Table of crystals that contain carbon with band gap, effective electron mass and effective hole mass

We tabulate the band gap, effective electron mass and effective hole mass for 10 crystals that contain carbon. Every entry was calculated. The method is PBEsol, and the program is VASP.

| crystal | band gap (eV) | electron mass (mₑ) | hole mass (mₑ) |
|---|---|---|---|
| Mg2CdC3N6 (C2/m) | 2.8 | 1.0 | 1.02 |
| SiC (zinc blende) | 1.2 | 0.3 | 0.49 |
| CaCS3 (R-3c) | 1.3 | 0.8 | 1.18 |
| Rb2CO3 (P6_3/mcm) | 3.8 | 0.5 | 2.68 |
| Tl2CO3 (P6_3/mcm) | 0.4 | 0.3 | 0.36 |
| Na3AlSeC (Ima2) | 0.5 | 0.2 | 1.64 |
| Na6Mn2AsPC2O14 (Pm) | 1.4 | 0.6 | 3.08 |
| Si2PbC3 (P6_3mc) | 0.4 | 0.6 | 0.50 |
| GeC (R-3m) | 0.4 | 0.3 | 0.31 |
| HgSn2C3N6 (C2/m) | 1.2 | 0.5 | 0.74 |

Na6Mn2AsPC2O14 has the largest effective hole mass in the table, at 3.08 mₑ. GeC has the smallest, at 0.31 mₑ. Crystals with a larger band gap mostly have a larger effective hole mass as well. This is a tendency, not a strict rule.

Compare Mg2CdC3N6 with Na3AlSeC. The band gap is larger for Mg2CdC3N6, at 2.8 eV against 0.5 eV. The effective hole mass of Mg2CdC3N6, 1.02 mₑ, is nevertheless smaller than that of Na3AlSeC, 1.64 mₑ. The 3 crystals that contain oxygen have a mean effective hole mass of 2.04 mₑ. The remaining crystals average 0.84 mₑ.

With PBEsol, calculated band gaps tend to be smaller than measured band gaps.